Density of states near the Fermi level and net spin moment per atom across films with (010) faces

This page collects the calculated density of states near the Fermi level and net spin moment per atom of 15 films with (010) faces, obtained with r2SCAN in the unnamed plane-wave code. Relaxation of the structures was done earlier with PBE, not with the method used here.

| crystal | crystal structure | film | DOS within 0.2 eV of the Fermi level (states/eV per atom) | net moment per atom (μB) |
|---|---|---|---|---|
| TiRuO4(010) | Cmmm | 10.0 Å | 0.26 | 0.33 |
| Zr2VCoH6(010) | Amm2 | 3.6 Å | 0.36 | 0.24 |
| Mn2Fe3B5(010) | – | 7 Å, Mn at the surface | 0.43 | 1.15 |
| CrSb2(010) | Pnnm | 10.3 Å | 0.43 | 1.12 |
| TiNi4Si2Ge(010) | – | 12 Å, Ti at the surface | 0.45 | 0.12 |
| Fe3Co2B5(010) | – | 7 Å, Co at the surface | 0.48 | 0.76 |
| ZrHf2TiSi4(010) | – | 11 Å, Ti at the surface | 0.48 | 0.19 |
| FeB(010) | Pnma | 5.9 Å | 0.54 | 1.02 |
| CaEuSb4(010) | – | 9 Å, Eu at the surface | 0.56 | 1.13 |
| GdScSi2(010) | Amm2 | 12.5 Å | 0.59 | 2.00 |
| Fe2CoPt(010) | Immm | 6.4 Å | 0.72 | 2.11 |
| Fe3Co(010) | Cmmm | 4.0 Å | 0.73 | 2.62 |
| Fe5Co(010) | Cmmm | 6.0 Å | 0.78 | 2.65 |
| MnFe2Co(010) | Imm2 | 8.1 Å | 0.80 | 2.72 |
| MnFe3(010) | Cmmm | 6.0 Å | 1.01 | 2.97 |

On the whole, the net spin moment per atom is larger where the density of states near the Fermi level is higher. One exception is TiNi4Si2Ge(010) compared with TiRuO4(010): a higher density of states near the Fermi level (0.45 states/eV per atom against 0.26 states/eV per atom), but a smaller net spin moment per atom (0.12 μB against 0.33 μB). Crystals that contain iron (8 in the table) average 0.69 states/eV per atom in density of states near the Fermi level, the rest 0.45 states/eV per atom.